Using VASP and the vdW-DF-cx method, we computed the volume per atom, density and band gap for 17 crystals that contain sulfur, and the table gathers them in one place.

```
crystal    structure  volume per atom (Å³)  density (g/cm³)  band gap (eV)
RhS2          rutile                 17.37              5.3          0.000
WS2              R3m                 17.66              7.8          0.989
SiS2       CdI2 type                 18.00              2.8          1.327
Mo2SeS3         P3m1                 18.16              5.6          0.760
NbWSe2S2       P-6m2                 19.46              7.1          0.000
ZnS         wurtzite                 19.49              4.2          2.154
MoTeS            R3m                 20.78              6.8          0.428
Cd2SeS          R-3m                 21.28              6.6          0.000
Na4SeS5           Cm                 21.33              2.6          1.020
MgS         wurtzite                 22.72              2.1          3.433
Na4Se5S           Cm                 23.87              3.6          0.595
SnSeS           P3m1                 24.15              5.3          0.722
Ga4TeSe2S       P3m1                 25.00              5.0          0.541
CdS              R3m                 25.09              4.8          1.056
CdS         wurtzite                 25.14              4.8          1.092
Cd5TeS4          R3m                 26.80              5.1          0.000
HgPbS2         P-4m2                 30.25              6.5          0.454
```

On the whole, the density and the band gap move in opposite directions: where the density is higher, the band gap is usually smaller. One exception is WS2. Its density of 7.8 g/cm³ is higher than the 5.1 g/cm³ of Cd5TeS4, but its band gap, at 0.989 eV, is larger than that of Cd5TeS4, at 0.000 eV.